**Computed surface energy, work function and density of states near the Fermi level for films with (001) faces that contain silicon**

Here are 8 films with (001) faces that contain silicon. Their surface energy, work function and density of states near the Fermi level were calculated with r2SCAN in GPAW.

| crystal | crystal structure | film | surface energy (J/m²) | work function (eV) | DOS within 0.2 eV of the Fermi level (states/eV per atom) |
|---|---|---|---|---|---|
| CrMoSi2(001) | P2_1 | 14.1 Å | 2.26 | 3.984 | 0.8 |
| ZrSi(001) | Pnma | 10.6 Å | 2.40 | 3.885 | 0.6 |
| Ta3Si5Ge(001) | C2 | 6.6 Å | 2.46 | 4.240 | 0.6 |
| TiSiGe(001) | P2/c | 8.4 Å | 1.74 | 4.378 | 0.6 |
| Ti2MoSi6(001) | C222 | 12.9 Å | 2.05 | 3.666 | 0.6 |
| TiSi2(001) | Cmcm | 7.1 Å | 1.70 | 4.512 | 0.4 |
| NiSi(001) | P2_13 | 11.2 Å | 0.84 | 4.782 | 0.3 |
| CoPtSi2(001) | P2_1 | 14.1 Å | 0.93 | 5.028 | 0.3 |

At 2.46 J/m², the surface energy of Ta3Si5Ge(001) is the highest here. The surface energy of NiSi(001), 0.84 J/m², is the lowest. The surface energy and the density of states near the Fermi level tend to move together: higher surface energy, higher density of states near the Fermi level. Ta3Si5Ge(001) breaks the pattern relative to CrMoSi2(001), with a higher surface energy (2.46 J/m² vs 2.26 J/m²) but a lower density of states near the Fermi level (0.6 states/eV per atom vs 0.8 states/eV per atom).